## Table of formation energy, volume per atom and density of states near the Fermi level for crystals that contain tin

Each row gives the calculated formation energy, volume per atom and density of states near the Fermi level for one of 11 crystals that contain tin. The calculations used PBE, run in SIESTA.

| crystal | formation energy (eV/atom) | volume per atom (Å³) | DOS within 0.2 eV of the Fermi level (states/eV per atom) |
|---|---|---|---|
| HfSnPbC (P3m1) | 0.74 | 22.3 | 0.6 |
| Ge4SnC3 (P3m1) | 0.72 | 16.6 | 0.2 |
| Be2Sn (antifluorite) | 0.71 | 16.3 | 0.1 |
| Si3Sn (C2) | 0.25 | 21.8 | 0.2 |
| Si2GeSnC2 (Imm2) | 0.25 | 15.5 | 0.3 |
| Zn5Sn (R32) | 0.16 | 18.0 | 0.3 |
| NiCu2Sn (Pmmn) | -0.02 | 14.0 | 0.5 |
| CuAuPd3Sn (P3m1) | -0.30 | 16.3 | 0.4 |
| Zr3Sn (Pm-3n) | -0.35 | 22.6 | 1.4 |
| MgAuSn (half-Heusler) | -0.40 | 23.1 | 0.3 |
| SrAl2SnO6 (P4/mmm) | -2.33 | 10.8 | 0.3 |

The largest volume per atom in the table belongs to MgAuSn (23.1 Å³), the smallest to SrAl2SnO6 (10.8 Å³). Within this set, the volume per atom does not follow the density of states near the Fermi level in any recognizable way.